## Point defects in crystals that contain calcium: maximum shift of a host atom, outward shift of the neighbours and maximum gap near the Fermi level

For 12 point defects in crystals that contain calcium, the table gives the maximum shift of a host atom, outward shift of the neighbours and maximum gap near the Fermi level as obtained from r2SCAN calculations carried out with VASP.

| crystal | crystal structure | defect | max. shift of a host atom (Å) | mean outward shift of neighbours (Å) | max. gap near the Fermi level (eV) |
|---|---|---|---|---|---|
| Ca6PtO8 | Fm-3m | O vacancy (6-fold site), cell of 29 atoms | 0.05 | 0.0 | 1.667 |
| SrCaSi | Pnma | Ca-on-Sr antisite, cell of 24 atoms | 0.05 | 0.0 | 0.713 |
| CaBr2 | P4_2/mnm | Ca vacancy, cell of 23 atoms | 0.08 | 0.0 | 5.027 |
| CaCl2 | fluorite | Cl vacancy, cell of 23 atoms | 0.08 | 0.0 | 4.219 |
| Ca2Mg4Bi3As | P3m1 | Mg-on-Ca antisite (6-fold site), cell of 30 atoms | 0.09 | −0.1 | 0.823 |
| CaLiP | P-62m | Li vacancy, cell of 26 atoms | 0.15 | 0.0 | 1.786 |
| CaWO4 | I4_1/a | O vacancy, cell of 23 atoms | 0.16 | 0.0 | 2.602 |
| Ca2PbO4 | Pbam | Ca vacancy, cell of 27 atoms | 0.29 | 0.2 | 1.524 |
| CaCO3 | R-3c | O vacancy, cell of 39 atoms | 0.30 | −0.3 | 3.709 |
| CaSiO3 | P-1 | O vacancy (site 1 of 9), cell of 29 atoms | 0.30 | −0.3 | 4.831 |
| Na3CaYSe4 | P-43m | Y vacancy, cell of 35 atoms | 0.58 | 0.6 | 3.060 |
| CaLiN | Pnma | Ca vacancy, cell of 23 atoms | 2.30 | −0.4 | 1.239 |

No clear trend links the maximum shift of a host atom to the maximum gap near the Fermi level among the entries listed.